# Results for crystals of two elements: density and density of states near the Fermi level

We calculate the density and density of states near the Fermi level of 8 crystals of two elements with PBEsol, using VASP, and collect the values in the table below. The formula fixes the mean atomic mass, so this column does not depend on the calculations.

| crystal | mean atomic mass (u) | density (g/cm³) | DOS within 0.2 eV of the Fermi level (states/eV per atom) |
|---|---|---|---|
| Si5C3 (Pmm2) | 22 | 2.875 | 0.25 |
| BaAs2 (P6/mmm) | 96 | 5.732 | 0.46 |
| Rh3Mo2 (P-3m1) | 100 | 11.592 | 1.31 |
| Mg3Cd5 (P3m1) | 79 | 6.260 | 0.35 |
| AlCu3 (P6_3/mmc) | 54 | 7.530 | 0.30 |
| Pd2Ir (Cmmm) | 135 | 15.640 | 1.48 |
| AlPt (WC type) | 111 | 12.466 | 0.25 |
| Mg3Pb (P6_3/mmc) | 70 | 4.998 | 0.44 |

On the whole, the density rises with the mean atomic mass, with some exceptions. Compared with AlCu3, BaAs2 has a higher mean atomic mass, 96 u against 54 u, but a density that is lower, 5.732 g/cm³ against 7.530 g/cm³.

The lower density of BaAs2 compared with AlCu3 comes entirely from volume. Each atom of BaAs2 occupies 27.73 Å³, each atom of AlCu3 only 12.00 Å³, and this outweighs the heavier atoms of BaAs2. The density ranges from 2.875 g/cm³ for Si5C3 to 15.640 g/cm³ for Pd2Ir.